Here we have 17 crystals that contain oxygen. Their effective electron mass and effective hole mass were computed with PBEsol, using GPAW. The crystal structures had been relaxed beforehand, using PBE. The mean atomic mass in the table is not a calculated result: it follows directly from the chemical formula.

```json
[
  {"crystal": "CaSO4", "structure": "Pmn2_1", "mean atomic mass (u)": 23, "electron mass (mₑ)": 0.52, "hole mass (mₑ)": 3.56},
  {"crystal": "SnSiO4", "structure": "C2", "mean atomic mass (u)": 35, "electron mass (mₑ)": 0.64, "hole mass (mₑ)": 1.96},
  {"crystal": "Li3TaTe4O12", "structure": "P1", "mean atomic mass (u)": 45, "electron mass (mₑ)": 1.50, "hole mass (mₑ)": 2.60},
  {"crystal": "ZnGa2O4", "structure": "spinel", "mean atomic mass (u)": 38, "electron mass (mₑ)": 0.22, "hole mass (mₑ)": 1.44},
  {"crystal": "LaB3O6", "structure": "C2", "mean atomic mass (u)": 27, "electron mass (mₑ)": 1.64, "hole mass (mₑ)": 3.47},
  {"crystal": "MgSiO3", "structure": "C2/c", "mean atomic mass (u)": 20, "electron mass (mₑ)": 0.42, "hole mass (mₑ)": 3.50},
  {"crystal": "Ge2N2O", "structure": "Cmc2_1", "mean atomic mass (u)": 38, "electron mass (mₑ)": 0.31, "hole mass (mₑ)": 1.51},
  {"crystal": "ScAlO3", "structure": "R3m", "mean atomic mass (u)": 24, "electron mass (mₑ)": 1.54, "hole mass (mₑ)": 0.86},
  {"crystal": "La2ScAl3O9", "structure": "Cmmm", "mean atomic mass (u)": 37, "electron mass (mₑ)": 0.87, "hole mass (mₑ)": 0.85},
  {"crystal": "TiSiO4", "structure": "Cmmm", "mean atomic mass (u)": 23, "electron mass (mₑ)": 0.78, "hole mass (mₑ)": 1.85},
  {"crystal": "Mg4SiGeO8", "structure": "P3m1", "mean atomic mass (u)": 23, "electron mass (mₑ)": 0.40, "hole mass (mₑ)": 3.44},
  {"crystal": "Zr2TiSiO8", "structure": "C2/m", "mean atomic mass (u)": 32, "electron mass (mₑ)": 1.01, "hole mass (mₑ)": 2.04},
  {"crystal": "ScAl2BiO6", "structure": "R3", "mean atomic mass (u)": 40, "electron mass (mₑ)": 0.62, "hole mass (mₑ)": 1.60},
  {"crystal": "ZnCO3", "structure": "R-3c", "mean atomic mass (u)": 25, "electron mass (mₑ)": 0.64, "hole mass (mₑ)": 1.72},
  {"crystal": "SiGeO4", "structure": "Cmmm", "mean atomic mass (u)": 27, "electron mass (mₑ)": 0.31, "hole mass (mₑ)": 1.28},
  {"crystal": "Li2NbBiO6", "structure": "R-3", "mean atomic mass (u)": 41, "electron mass (mₑ)": 0.73, "hole mass (mₑ)": 2.16},
  {"crystal": "LaScAl2O6", "structure": "P-3m1", "mean atomic mass (u)": 33, "electron mass (mₑ)": 0.40, "hole mass (mₑ)": 1.68}
]
```

In this table, the effective electron mass and the effective hole mass show no clear relation to each other. Taking the 3 crystals that contain germanium on their own gives a mean effective electron mass of 0.34 mₑ, against 0.82 mₑ for the others.